## Calculated volume per atom and Poisson's ratio, crystals of two elements

The table lists the volume per atom and Poisson's ratio of 10 crystals of two elements. All values were calculated with SOGGA in VASP.

| crystal | volume per atom (Å³) | Poisson's ratio |
|---|---|---|
| HgSe (wurtzite) | 28.7 | 0.380 |
| HgS (wurtzite) | 25.2 | 0.384 |
| PtPb2 (fluorite) | 24.8 | 0.409 |
| InAs (rock salt) | 22.2 | 0.332 |
| InP (rock salt) | 20.0 | 0.309 |
| ZrSe (NiAs type) | 19.1 | 0.238 |
| HfSe (NiAs type) | 18.4 | 0.224 |
| MnSe (NiAs type) | 16.9 | 0.213 |
| Nb3W (Fm-3m) | 16.8 | 0.387 |
| NiSe (NiAs type) | 14.5 | 0.392 |

PtPb2 came out with the highest Poisson's ratio (0.409), while MnSe had the lowest (0.213). No clear connection between the Poisson's ratio and the volume per atom appeared in these data. HgS and Nb3W had nearly the same Poisson's ratio (0.384 and 0.387) but clearly different volumes per atom (25.2 Å³ and 16.8 Å³). The 5 crystals that contain selenium averaged 0.289 in Poisson's ratio, while all other crystals averaged 0.364.